For 11 crystals that contain aluminium I calculated the volume per atom, formation energy and effective electron mass with PBE, using SIESTA 5.4.2, and the following table sets out the results.

| crystal | structure | volume per atom (Å³) | formation energy (eV/atom) | electron mass (mₑ) |
|---|---|---|---|---|
| Al3SbAsP | P3m1 | 25.0 | -0.385 | 0.160 |
| GaAl3As4 | P-43m | 23.9 | -0.477 | 0.140 |
| Sc2AlGaIn2N6 | Cm | 13.9 | -0.994 | 0.239 |
| Lu2AlGaO6 | Cm | 13.1 | -2.960 | 0.372 |
| YAlO3 | P6_3/mmc | 12.1 | -3.282 | 0.402 |
| ScAl2GaN4 | P-42m | 12.0 | -1.323 | 0.287 |
| AlInO3 | Cm | 11.9 | -2.115 | 0.240 |
| AlGa5N6 | Cm | 11.7 | -0.747 | 0.180 |
| GaAlN2 | Pmc2_1 | 11.3 | -1.063 | 0.241 |
| ScZn2Al3O8 | R-3m | 10.4 | -2.675 | 0.335 |
| ScAlN2 | R-3m | 10.0 | -1.703 | 0.360 |

- At one end of the range in effective electron mass stands YAlO3 with 0.402 mₑ, at the other GaAl3As4 with 0.140 mₑ.
- On the whole, crystals with a larger effective electron mass have a lower formation energy, though the rule is not strict.
- Not every pair fits. For ScAl2GaN4 and AlInO3 the effective electron mass is 0.287 mₑ and 0.240 mₑ, the formation energy -1.323 eV/atom and -2.115 eV/atom, so ScAl2GaN4 has the higher formation energy in spite of its larger effective electron mass.
- Among the 4 crystals that contain oxygen, the effective electron mass averages 0.337 mₑ. Among the others it averages 0.230 mₑ.